## Films that contain germanium and their calculated work function and density of states near the Fermi level

We calculate the work function and density of states near the Fermi level of 10 films that contain germanium with PBE, using GPAW 26.7.0 with local orbitals, and collect the values in the table below.

```json
[
  {"crystal": "Nb2GeSe(100)", "crystal structure": "Imm2", "film": "3.4 Å", "work function (eV)": 4.743, "DOS within 0.2 eV of the Fermi level (states/eV per atom)": 1.00},
  {"crystal": "SiGePb4(101)", "crystal structure": "P4/mmm", "film": "12.4 Å", "work function (eV)": 3.549, "DOS within 0.2 eV of the Fermi level (states/eV per atom)": 0.52},
  {"crystal": "Ta2NbGe6(001)", "crystal structure": "C222", "film": "6.8 Å", "work function (eV)": 4.410, "DOS within 0.2 eV of the Fermi level (states/eV per atom)": 0.95},
  {"crystal": "TiVGe2(100)", "crystal structure": "Immm", "film": "3.6 Å", "work function (eV)": 3.721, "DOS within 0.2 eV of the Fermi level (states/eV per atom)": 1.32},
  {"crystal": "MoSiGe(110)", "crystal structure": "I4mm", "film": "6.9 Å", "work function (eV)": 4.239, "DOS within 0.2 eV of the Fermi level (states/eV per atom)": 0.72},
  {"crystal": "SrRh2Ge2(101)", "crystal structure": "I4/mmm", "film": "11.8 Å", "work function (eV)": 4.335, "DOS within 0.2 eV of the Fermi level (states/eV per atom)": 0.61},
  {"crystal": "Si6Ge2SnC3(010)", "crystal structure": "Cm", "film": "10.8 Å", "work function (eV)": 4.649, "DOS within 0.2 eV of the Fermi level (states/eV per atom)": 0.24},
  {"crystal": "Si2GeC(11-20)", "crystal structure": "R3m", "film": "7.1 Å", "work function (eV)": 4.572, "DOS within 0.2 eV of the Fermi level (states/eV per atom)": 0.20},
  {"crystal": "W2MoSi4Ge2(010)", "crystal structure": "Imm2", "film": "9.8 Å", "work function (eV)": 4.808, "DOS within 0.2 eV of the Fermi level (states/eV per atom)": 0.56},
  {"crystal": "W2SiGe3(010)", "crystal structure": "Amm2", "film": "9.4 Å", "work function (eV)": 4.442, "DOS within 0.2 eV of the Fermi level (states/eV per atom)": 0.57}
]
```

- TiVGe2(100) has the highest density of states near the Fermi level in the table, 1.32 states/eV per atom, and Si2GeC(11-20) has the lowest, 0.20 states/eV per atom.
- We find no clear connection between the work function and the density of states near the Fermi level of these crystals.
- The 6 crystals that contain silicon have a mean density of states near the Fermi level of 0.47 states/eV per atom, the others a mean of 0.97 states/eV per atom.